**Formation energy and minimum optical phonon frequency of crystals of four elements: calculated values**

The table lists the formation energy and minimum optical phonon frequency of 8 crystals of four elements, as calculated with SevenNet-0 in SevenNet 0.13.0.

| crystal | formation energy (eV/atom) | min. optical phonon at Γ (cm⁻¹) |
|---|---|---|
| MnCoNi5Ir (Pmmm) | 0.00 | 87.67 |
| AlGaSbAs (Pm) | −0.28 | 49.02 |
| Co3PdSi2Ge2 (Pm) | −0.42 | 93.49 |
| ZnAg2SiS4 (I-42m) | −0.47 | 44.34 |
| CuPb2TeO6 (I4/m) | −1.00 | −77.08 |
| Ca2TiPbO6 (P4/mmm) | −2.26 | −227.36 |
| Sc2HfPbO6 (P4/mmm) | −2.54 | −255.42 |
| Mg2HfTiO6 (P4/mmm) | −2.57 | −293.00 |

- For MnCoNi5Ir a formation energy of 0.00 eV/atom was obtained, the highest in the set, and for Mg2HfTiO6 one of −2.57 eV/atom, the lowest.
- A tendency is seen for the minimum optical phonon frequency to rise with the formation energy: a higher formation energy mostly goes with a higher minimum optical phonon frequency.
- This tendency is not followed by MnCoNi5Ir and Co3PdSi2Ge2. Although MnCoNi5Ir has the higher formation energy (0.00 eV/atom, compared with −0.42 eV/atom for Co3PdSi2Ge2), its minimum optical phonon frequency of 87.67 cm⁻¹ is lower than the 93.49 cm⁻¹ of Co3PdSi2Ge2.
- The mean formation energy is −2.09 eV/atom for the 4 crystals that contain oxygen and −0.29 eV/atom for all others.

Imaginary phonon frequencies are reported as negative values in the table below. Any structure for which such a value is found is not stable in the given form. Some of these crystals exist only on paper, and calculations of this kind do not show whether all of them can be made.